This table holds ionisation energy and minimum direct gap for 21 films with (100) faces, each obtained from PBE calculations run in VASP.

| crystal | crystal structure | film | ionisation energy (eV) | minimum direct gap (eV) |
|---|---|---|---|---|
| SiO2(100) | P4_2/mnm | 4.2 Å | 8.894 | 4.63 |
| ZnSO4(100) | I-4 | 10.0 Å | 8.284 | 4.30 |
| MgTaNbO6(100) | P4_2nm | 4.8 Å | 7.996 | 3.12 |
| CdSO4(100) | Pmn2_1 | 13.1 Å | 7.608 | 3.06 |
| TiO2(100) | P4_2/mnm | 13.9 Å | 7.575 | 2.18 |
| GeSnO4(100) | Pmn2_1 | 6.2 Å | 7.571 | 1.24 |
| CuBiSCl2(100) | Cmcm | 6.0 Å | 5.863 | 1.37 |
| BaSrZr2O6(100) | I-42m | 8.8 Å | 5.722 | 3.73 |
| Al2GaAs2P(100) | Imm2 | 8.0 Å | 5.374 | 1.47 |
| Al4GaAs5(100) | Imm2 | 8.1 Å | 5.280 | 1.20 |
| GaAlAs2(100) | C2 | 8.1 Å | 5.170 | 1.18 |
| GaIn4As5(100) | Imm2 | 4.3 Å | 5.127 | 1.60 |
| Si5Ge(100) | I-4m2 | 3.9 Å, H-capped | 5.092 | 2.10 |
| Ga4In2SbAsP4(100) | – | 8 Å, Sb at the surface | 4.954 | 1.27 |
| As2Te3(100) | C2/m | 7.0 Å | 4.811 | 0.76 |
| Si3GeC2(100) | C2 | 10.2 Å | 4.809 | 0.21 |
| SiGe(100) | Pmma | 5.9 Å, H-capped | 4.760 | 1.57 |
| Ge3Sn(100) | Pmn2_1 | 8.4 Å, H-capped | 4.735 | 1.15 |
| Si3Ge2(100) | C2/m | 11.4 Å, H-capped | 4.684 | 1.08 |
| CsNa2BO3(100) | – | 9 Å, O at the surface | 3.956 | 1.74 |
| K4I2O(100) | I4/mmm | 13.4 Å | 2.886 | 1.05 |

As a rule, the entries with higher ionisation energies also show larger minimum direct gaps. GaAlAs2(100) and CsNa2BO3(100) go against this: GaAlAs2(100) has the higher ionisation energy (5.170 eV against 3.956 eV), yet its minimum direct gap is smaller, 1.18 eV against 1.74 eV. Another case is GeSnO4(100) against Si5Ge(100). The ionisation energy is 7.571 eV for GeSnO4(100) and 5.092 eV for Si5Ge(100), so GeSnO4(100) has the higher ionisation energy. Its minimum direct gap, however, is smaller, at 1.24 eV compared with 2.10 eV for Si5Ge(100). Of all entries, SiO2(100) reaches the largest minimum direct gap (4.63 eV), while Si3GeC2(100) has the smallest (0.21 eV). 9 entries contain oxygen. Their minimum direct gap averages 2.78 eV, compared with 1.25 eV for the others. CdSO4(100) and GeSnO4(100) have nearly the same ionisation energy, 7.608 eV and 7.571 eV, but clearly different minimum direct gaps, 3.06 eV and 1.24 eV.